# Computed Debye temperature, Young's modulus and lattice parameter a of crystals of the CsCl type

The values in the table were obtained from r2SCAN calculations in the unnamed plane-wave code and cover the Debye temperature, Young's modulus and lattice parameter a of 12 crystals of the CsCl type.

```
crystal  elastic Debye temperature (K)  Young's modulus (GPa)  a (Å)
SrCd                             187.9                  41.68   4.04
LaZn                             229.2                  68.92   3.75
InPd                             233.2                  94.23   3.27
GaPd                             235.4                  82.18   3.08
YRh                              264.6                  99.50   3.42
LaAl                             275.8                  78.99   3.81
TaMo                             305.2                 203.12   3.22
RuGe                             375.4                 205.39   3.01
AlPd                             379.2                 158.07   3.05
BePd                             422.9                 183.77   2.81
TiCo                             510.7                 225.25   2.99
RuSi                             530.9                 308.97   2.91
```

A higher Young's modulus tended to go with a higher Debye temperature in this set. Against this tendency, InPd had a higher Young's modulus than LaAl (94.23 GPa against 78.99 GPa) but a Debye temperature that was lower (233.2 K against 275.8 K). In this set, the Debye temperature was highest for RuSi, with 530.9 K, and lowest for SrCd, with 187.9 K.